The table below gives the calculated formation energy, maximum zone-centre phonon frequency without LO shift and minimum optical phonon frequency of 9 crystals of three elements, obtained with PET-MAD-S 1.6 in UPET. Unlike the other columns, the mean atomic mass comes straight from the formula rather than from the calculations.

```
crystal     structure  formation energy (eV/atom)  max. phonon at Γ, no LO shift (cm⁻¹)  mean atomic mass (u)  min. optical phonon at Γ (cm⁻¹)
TiMoN2           Imm2                     -1.2359                                   593                  43.0                              239
SrMgS2           R-3m                     -2.0430                                   287                  44.0                              136
TaAlN          P4/nmm                     -0.7321                                   639                  74.0                               81
GeSnS2         P4/mmm                     -0.2647                                   118                  63.9                             -166
InAg2Sb         P-6m2                      0.0444                                   185                 113.1                               61
AgRu2W        Heusler                      0.2918                                   215                 123.5                               90
Zn2IBr3         P-6m2                     -0.7407                                   182                  82.9                              -34
Ca6As3P          R-3m                     -1.0852                                   269                  49.6                               47
ZnHgP    half-Heusler                      0.3144                                    96                  99.0                               71
```

Of these crystals, ZnHgP has the highest formation energy, at 0.3144 eV/atom, whilst SrMgS2 has the lowest formation energy, at -2.0430 eV/atom. The formation energy generally follows the mean atomic mass: where one is higher, the other is usually higher. Compare Zn2IBr3 and GeSnS2: 82.9 u against 63.9 u for the mean atomic mass, but -0.7407 eV/atom against -0.2647 eV/atom for the formation energy, so the formation energy of Zn2IBr3 is lower despite its higher mean atomic mass. Where a phonon frequency in the table is negative, it should be read as imaginary, so the structure is not stable in this form.